# Formation energies of crystals that contain aluminium

This table contains 10 crystals that contain aluminium with their formation energies, calculated with PBE in VASP 6.6.1. Unlike the other columns, mean atomic mass does not come from the calculations but from the formula.

| crystal | mean atomic mass (u) | formation energy (eV/atom) |
|---|---|---|
| YSc2AlN4 (Cmme) | 32.73 | -1.493 |
| LiYAlSi2 (Imm2) | 35.80 | -0.359 |
| Al3InP4 (Amm2) | 39.96 | -0.513 |
| Al5CoNi4 (P4/m) | 42.86 | -0.646 |
| Al2CoNi2 (I4/mmm) | 46.06 | -0.513 |
| AlGaIn2N4 (Pmm2) | 47.80 | -0.189 |
| PrAl4Co (Pmma) | 51.30 | -0.507 |
| Al5In4Ni6 (R3) | 63.09 | -0.370 |
| AlGa3Bi2P2 (Amm2) | 89.51 | -0.106 |
| La3Al (P6_3/mmc) | 110.93 | -0.208 |

The largest value of formation energy belongs to AlGa3Bi2P2 (-0.106 eV/atom), the smallest to YSc2AlN4 (-1.493 eV/atom). Crystals with a higher formation energy tend to have a higher mean atomic mass. One exception: formation energy is -0.359 eV/atom for LiYAlSi2 and -0.513 eV/atom for Al2CoNi2, while mean atomic mass is 35.80 u for LiYAlSi2 and 46.06 u for Al2CoNi2, so the mean atomic mass of LiYAlSi2 is lower despite its higher formation energy.